Computed volume per atom and band gap of crystals of space group C2

The table below gives the volume per atom and band gap of 16 crystals of space group C2, all calculated with r2SCAN in VASP 6.6.1.

```
crystal        volume per atom (Å³)  band gap (eV)
TiTa2Si3Ge3                    15.1            0.0
Zn2Sn2SbP3                     24.6            0.7
Ta2Mo8Si3Ge3                   15.0            0.0
Ta3NbN4                        10.8            0.6
Ni4WMo3S16                     16.5            0.0
Cu2HgSnTe4                     30.3            0.0
TiGe4SnO12                     13.2            3.8
Fe2Se2S                        15.3            0.0
NiSi                           11.1            0.0
Fe4SeS5                        14.1            0.0
Ti3NbSi4Ge4                    15.0            0.0
Co4RuMo3                       13.0            0.0
ZrTi2TaSi6Ge2                  15.2            0.0
Sn2TeS3                        32.2            1.8
AgAuPb3                        26.3            0.0
AuPd5C2                        13.6            0.0
```

In this table the band gap and the volume per atom show no clear relation. Sn2TeS3 has the largest volume per atom in the table (32.2 Å³). The smallest volume per atom belongs to Ta3NbN4 (10.8 Å³).